The work function, surface energy and mean nearest-neighbour distance given here for 14 films with (010) faces that contain silicon are computed values. They come from PBE calculations carried out with GPAW 26.7.0.

```
crystal,crystal structure,film,work function (eV),surface energy (J/m²),mean nearest-neighbour distance (Å)
W3Si4Ge2(010),C2/m,4.6 Å,4.55,2.0,2.564
HfPdSi(010),Pnma,5.8 Å,4.34,2.2,2.553
ZrPtSi(010),Pnma,5.9 Å,4.39,2.2,2.551
VWSi2Ge2(010),Cmmm,4.0 Å,4.45,1.7,2.549
HfPtSi(010),Pnma,7.8 Å,4.52,2.3,2.535
HfPtSi2(010),Pmc2_1,6.8 Å,3.43,2.4,2.521
WMoSi4(010),Cmmm,3.9 Å,4.48,2.3,2.514
TiVSi4(010),P2/c,16.9 Å,3.83,1.9,2.507
TiPtSi2(010),Pmc2_1,19.9 Å,4.67,1.5,2.502
TiSi(010),Pnma,5.5 Å,4.09,1.9,2.454
TiPdSi2(010),P2_1/m,5.3 Å,4.35,1.4,2.449
Ni2SiGe(010),Pmn2_1,5.4 Å,4.71,1.6,2.355
TiVCo2Si2(010),P2_1/m,7.3 Å,4.55,2.8,2.329
Si2Ge2SnC(010),Imm2,3.9 Å,4.40,0.7,2.304
```

Within this set, the mean nearest-neighbour distance does not follow the work function in any evident way.